Calculations with PBE, run in CP2K, supplied the densities of states near the Fermi level of the 18 crystals that contain chromium collected in the table below. The crystal structures used here had previously been brought to equilibrium with PBEsol. One column stands apart: the mean atomic mass is read off the formula, not obtained from the calculations.

| crystal | DOS within 0.2 eV of the Fermi level (states/eV per atom) | mean atomic mass (u) |
|---|---|---|
| TiTa2CrW2 (C2/m) | 0.442 | 138 |
| BaCrSb2 (I4/mmm) | 0.730 | 108 |
| CrCoTe2 (P-3m1) | 0.360 | 92 |
| Mn3Cr3Pt2 (P-6m2) | 1.028 | 89 |
| CrCdTeS (P3m1) | 0.489 | 81 |
| VCr2As2I2 (C2/m) | 0.237 | 80 |
| TaCrWN3 (P-6) | 0.397 | 76 |
| HfCrN2 (P3m1) | 0.507 | 65 |
| Cr3Mo (Cmmm) | 0.767 | 63 |
| Cr3Ge (Pm-3n) | 0.755 | 57 |
| CrReS6 (P4/m) | 0.453 | 54 |
| ZrHfCr2N4 (Pmm2) | 0.445 | 54 |
| Cr2AsP (Pmn2_1) | 0.922 | 52 |
| CrMo3CN3 (Pm) | 0.536 | 49 |
| Sr2ZrCrO6 (P4/mmm) | 0.384 | 41 |
| TiCrSi2 (Imm2) | 0.528 | 39 |
| Cr2AlC (P6_3/mmc) | 0.826 | 36 |
| CrH2 (fluorite) | 0.492 | 18 |

In this set of crystals, the mean atomic mass does not appear to depend in any clear way on the density of states near the Fermi level. A near tie in density of states near the Fermi level (0.489 states/eV per atom for CrCdTeS, 0.492 states/eV per atom for CrH2) does not carry over to the mean atomic mass, which is 81 u for CrCdTeS and 18 u for CrH2. At one end of the range stands Mn3Cr3Pt2, whose density of states near the Fermi level of 1.028 states/eV per atom is the highest here. At the other end is VCr2As2I2, with 0.237 states/eV per atom.